Calculated values of minimum optical phonon frequency, volume per atom and formation energy follow for 12 crystals of four elements. Method: optB88-vdW. Program: SIESTA. Mean atomic mass is not a calculated result. It follows from the formula.

\begin{tabular}{lrrrr}
\hline
crystal & min. optical phonon at Γ (cm⁻¹) & volume per atom (Å³) & mean atomic mass (u) & formation energy (eV/atom) \\
\hline
Y2TiPbO6 (R32) & -282 & 15.1 & 52.9 & -3.0324 \\
BaSrZr2O6 (Fm-3m) & -139 & 14.8 & 50.3 & -3.7220 \\
BaSrHf2O6 (Fm-3m) & -126 & 14.4 & 67.8 & -3.7945 \\
Ba2ZrPbO6 (Fm-3m) & -102 & 15.7 & 66.9 & -2.9421 \\
Li2MoGeO6 (R-3) & -90 & 9.9 & 27.8 & -2.1252 \\
BaSn2PbO6 (Amm2) & -63 & 14.7 & 67.8 & -2.0708 \\
La2TlCdAg4 (P4/mmm) & -28 & 23.7 & 128.3 & -0.2723 \\
CdHgSeS (R3m) & 19 & 28.3 & 106.0 & -0.5157 \\
AlAg2BS4 (I-4) & 23 & 19.3 & 47.7 & -0.6987 \\
CdPbPF (P4/nmm) & 24 & 20.8 & 92.4 & -0.9545 \\
Mg2VGaP4 (I-4) & 89 & 22.7 & 36.6 & -0.3777 \\
LiMgPtSn (F-43m) & 113 & 17.3 & 86.3 & -0.6689 \\
\hline
\end{tabular}

The formation energy and the minimum optical phonon frequency broadly rise together in this table. Not every pair follows the tendency. La2TlCdAg4 has a higher formation energy than CdPbPF (-0.2723 eV/atom and -0.9545 eV/atom), but its minimum optical phonon frequency is lower (-28 cm⁻¹ and 24 cm⁻¹). Among the crystals, the 6 that contain oxygen average -134 cm⁻¹ in minimum optical phonon frequency. The others average 40 cm⁻¹. LiMgPtSn has the highest minimum optical phonon frequency in the table, at 113 cm⁻¹, and Y2TiPbO6 the lowest, at -282 cm⁻¹.

The table lists imaginary frequencies as negative values. Where one appears, the structure is not stable in this form.